Calculated density, mean nearest-neighbour distance and maximum zone-centre phonon frequency without LO shift for crystals of four elements

Using UPET at the PET-MAD-S 1.6 level, we computed the density, mean nearest-neighbour distance and maximum zone-centre phonon frequency without LO shift of 10 crystals of four elements. The table collects these results.

| crystal | structure | density (g/cm³) | mean nearest-neighbour distance (Å) | max. phonon at Γ, no LO shift (cm⁻¹) |
|---|---|---|---|---|
| YSc2InN4 | P2/m | 5.803 | 2.289 | 620.6 |
| Ga2CuSnN4 | P-6m2 | 6.511 | 1.979 | 828.4 |
| MgCd3SeS3 | Pm | 4.372 | 2.517 | 323.3 |
| MgSnAsP | R3m | 3.901 | 2.552 | 331.4 |
| TiGaAgRu | I-4m2 | 9.000 | 2.664 | 268.4 |
| ReWMo2O12 | Imm2 | 5.643 | 1.796 | 979.6 |
| Zr3In2Pb3N2 | P-4m2 | 8.310 | 2.496 | 534.5 |
| Zn2HgTe2Se | P3m1 | 6.392 | 2.620 | 191.9 |
| TiTaNb2N4 | R3m | 9.290 | 2.152 | 576.9 |
| Ga3In3SbAs5 | Cm | 5.486 | 2.535 | 249.8 |

Crystals with a higher maximum zone-centre phonon frequency without LO shift mostly have a smaller mean nearest-neighbour distance, although this is a tendency rather than a strict rule. A counterexample is found in YSc2InN4 and TiTaNb2N4: 620.6 cm⁻¹ against 576.9 cm⁻¹ in maximum zone-centre phonon frequency without LO shift, so YSc2InN4 has the higher maximum zone-centre phonon frequency without LO shift, but 2.289 Å against 2.152 Å in mean nearest-neighbour distance, so its mean nearest-neighbour distance is larger. The maximum zone-centre phonon frequency without LO shift is highest for ReWMo2O12, at 979.6 cm⁻¹, and lowest for Zn2HgTe2Se, at 191.9 cm⁻¹.